**Worked example: volume per atom, density and formation energy of crystals of space group P4/mmm that contain sulfur**

We start from 11 crystals of space group P4/mmm that contain sulfur. For each of them the table gives the volume per atom, density and formation energy, calculated at the MACE-MPA-0 level with MACE 0.3.16.

| crystal | volume per atom (Å³) | density (g/cm³) | formation energy (eV/atom) |
|---|---|---|---|
| HfPbSO2 | 17.96 | 8.3 | −2.12 |
| SnPb3TeS3 | 28.68 | 7.0 | −0.45 |
| Sn2TeS | 29.13 | 5.7 | −0.29 |
| LiBiS2 | 21.97 | 5.3 | −0.68 |
| La2NbCoS6 | 20.43 | 5.1 | −1.16 |
| Zr3HfS8 | 20.40 | 4.8 | −1.28 |
| Ge2SnS3 | 21.90 | 4.6 | −0.25 |
| MgSnS2 | 21.85 | 3.9 | −0.79 |
| SrTi2SnS6 | 21.47 | 3.8 | −1.09 |
| CaCuS2 | 20.30 | 3.4 | −1.03 |
| Mg3ZnS4 | 17.46 | 3.2 | −1.19 |

No crystal in the table exceeds Sn2TeS in volume per atom (29.13 Å³), and none falls below Mg3ZnS4 (17.46 Å³). In most cases, the crystal with the larger volume per atom also has the higher formation energy. The tendency does not hold for SnPb3TeS3 and Ge2SnS3. The volume per atom of SnPb3TeS3 is larger, 28.68 Å³ against 21.90 Å³, but its formation energy, −0.45 eV/atom, is lower than that of Ge2SnS3, −0.25 eV/atom. Another case that goes against the trend involves La2NbCoS6 and CaCuS2. Although the volume per atom of La2NbCoS6 (20.43 Å³) is larger than that of CaCuS2 (20.30 Å³), the formation energy of La2NbCoS6 (−1.16 eV/atom) is lower than that of CaCuS2 (−1.03 eV/atom). If we take only the 5 crystals that contain tin, we find a mean volume per atom of 24.61 Å³, compared with 19.75 Å³ for all others.